Substitution energy, change in volume per atom and distance to the site's neighbours of point defects in crystals that contain silicon

The substitution energy, change in volume per atom and distance to the site's neighbours shown for these 8 point defects in crystals that contain silicon come from MACE-MPA-0 calculations run in MACE.

| crystal | crystal structure | defect | substitution energy (eV) | change in volume (%) | mean distance to neighbours (Å) |
|---|---|---|---|---|---|
| WSi2 | I4/mmm | V-doped, −1.2% biaxial strain in the (001) plane, cell of 27 atoms | −0.33 | −0.109 | 2.57 |
| Ge2SiN4 | R3m | Ga-doped, cell of 28 atoms | 1.92 | 1.605 | 2.05 |
| Zr3Co2Ni2Si5 | Pmm2 | Ru-doped, cell of 24 atoms | 0.09 | 1.356 | 2.57 |
| Co3RhSi4 | R3 | As-doped, cell of 32 atoms | 1.25 | 0.864 | 2.64 |
| CaSiSnO5 | C2/c | Ge-doped, cell of 32 atoms | 3.37 | 1.242 | 1.78 |
| TiSiC2 | P3m1 | N-doped, cell of 36 atoms | −3.30 | −0.808 | 1.94 |
| In2Si2O7 | Fd-3m | Sb-doped, cell of 44 atoms | 4.24 | 3.674 | 2.01 |
| Hf3SiO8 | Immm | Al-doped, cell of 48 atoms | −0.31 | 1.038 | 1.98 |

The largest change in volume per atom is found for Sb-doped In2Si2O7 and the smallest for N-doped TiSiC2, with 3.674 % and −0.808 %. The substitution energy and the change in volume per atom mostly rise together across the table. As-doped Co3RhSi4 has a higher substitution energy than Ru-doped Zr3Co2Ni2Si5 (1.25 eV against 0.09 eV). Its change in volume per atom, at 0.864 %, is nevertheless smaller than the 1.356 % of Ru-doped Zr3Co2Ni2Si5. A mean change in volume per atom of 1.985 % holds for the 3 crystals that contain oxygen, and one of 0.582 % for the others.